**Point defects in crystals that contain platinum: defect formation energy and maximum shift of a host atom**

Using MACE 0.3.16 with MACE-MPA-0, we computed the defect formation energy and maximum shift of a host atom of 9 point defects in crystals that contain platinum. The table summarizes the results.

| crystal | crystal structure | defect | defect formation energy (eV) | max. shift of a host atom (Å) |
|---|---|---|---|---|
| CoNiPt | P3m1 | Co-on-Pt antisite, cell of 27 atoms | 0.04 | 0.06 |
| FePt | P4/mmm | H interstitial, cell of 33 atoms | 0.26 | 0.07 |
| Al4CuPt | P4/mmm | H interstitial, cell of 25 atoms | 0.43 | 0.08 |
| Al4Co2PtRu | Cmmm | Al-on-Pt antisite, −1.5% biaxial strain in the (001) plane, cell of 32 atoms | 1.66 | 0.12 |
| Na2PtO2 | Immm | Na-on-Pt antisite, −1.2% biaxial strain in the (001) plane, cell of 35 atoms | -1.10 | 0.15 |
| LaPtBi | half-Heusler | B interstitial, cell of 25 atoms | 2.94 | 0.25 |
| NbPt8 | I4/mmm | O interstitial, cell of 28 atoms | 1.34 | 0.31 |
| Zn2Pt | antifluorite | H interstitial, cell of 25 atoms | 0.34 | 0.35 |
| Al5Ni2Cu2Pt | P3m1 | Ni interstitial, cell of 31 atoms | -0.88 | 0.64 |

In this table, defect formation energy and maximum shift of a host atom show no clear relation. The highest defect formation energy in the table belongs to the B interstitial in LaPtBi (2.94 eV), the lowest to the Na-on-Pt antisite in Na2PtO2 (-1.10 eV).

Energies of the defects, all neutral, refer to exchange of atoms with the pure elements.